# Density and volume per atom for a set of crystals of four elements

We calculate the density and volume per atom of 10 crystals of four elements. We use SevenNet-l3i5 and run the calculations in SevenNet. The table below shows the results. The column of mean atomic mass needs no calculation. The formula determines it.

| crystal | density (g/cm³) | mean atomic mass (u) | volume per atom (Å³) |
|---|---|---|---|
| Zr2HfCN2 (Imm2) | 8.96 | 66.8 | 12.384 |
| TaNbAg2O6 (R3) | 7.67 | 58.6 | 12.674 |
| LiNbGeO5 (Pnma) | 4.08 | 31.6 | 12.836 |
| La2YScO6 (P3m1) | 5.79 | 50.8 | 14.566 |
| HgSnCO (R3m) | 8.35 | 86.8 | 17.271 |
| NbVAs2Cl2 (P2/m) | 5.09 | 60.8 | 19.808 |
| La2ZrS2N2 (P-6m2) | 5.25 | 65.9 | 20.824 |
| TiSn3Se4S4 (C2/m) | 4.63 | 70.7 | 25.373 |
| SiGe4SnPb2 (Amm2) | 6.09 | 106.5 | 29.015 |
| Mg2Zn2HgTe5 (R3m) | 5.12 | 101.8 | 33.029 |

- As a rule, a higher mean atomic mass comes with a larger volume per atom. The rule is a tendency, not a law.
- An exception is Zr2HfCN2 against La2YScO6: Zr2HfCN2 has the higher mean atomic mass of the two (66.8 u against 50.8 u), yet its volume per atom of 12.384 Å³ is smaller than that of La2YScO6 (14.566 Å³).
- HgSnCO and La2ZrS2N2 give one more counterexample. Here HgSnCO has the higher mean atomic mass: 86.8 u versus 65.9 u. But the volume per atom of HgSnCO is 17.271 Å³, and that value is smaller than the 20.824 Å³ of La2ZrS2N2.
- The 4 crystals that contain oxygen have a mean volume per atom of 14.337 Å³. The others have a mean of 23.405 Å³.